**Calculated net spin moments per atom for crystals that contain phosphorus**

Calculated data: net spin moments per atom of 10 crystals that contain phosphorus. Method: PBE. Program: CP2K. Before these calculations, all structures had been relaxed with rev-vdW-DF2. The mean atomic mass is not a calculated result. It follows from the formula.

| crystal | structure | net moment per atom (μB) | mean atomic mass (u) |
|---|---|---|---|
| NiPS3 | C2/m | 0.00 | 37 |
| MoPF | P-6m2 | 0.00 | 49 |
| NiPSe3 | C2/m | 0.00 | 65 |
| NiPO3 | C2/m | 0.00 | 28 |
| MnPO3 | P4mm | 0.00 | 27 |
| LiCoPO4 | I-4 | 0.43 | 23 |
| MnPTe3 | C2/m | 0.76 | 94 |
| MnWP2Br2 | P-6m2 | 0.82 | 77 |
| Mn2P2Te3S3 | Cm | 0.91 | 65 |
| MnPO3 | C2/m | 1.00 | 27 |

There is no clear link between net spin moment per atom and mean atomic mass here.

Some of these crystals exist only on paper. Calculations of this kind cannot tell which ones can be made.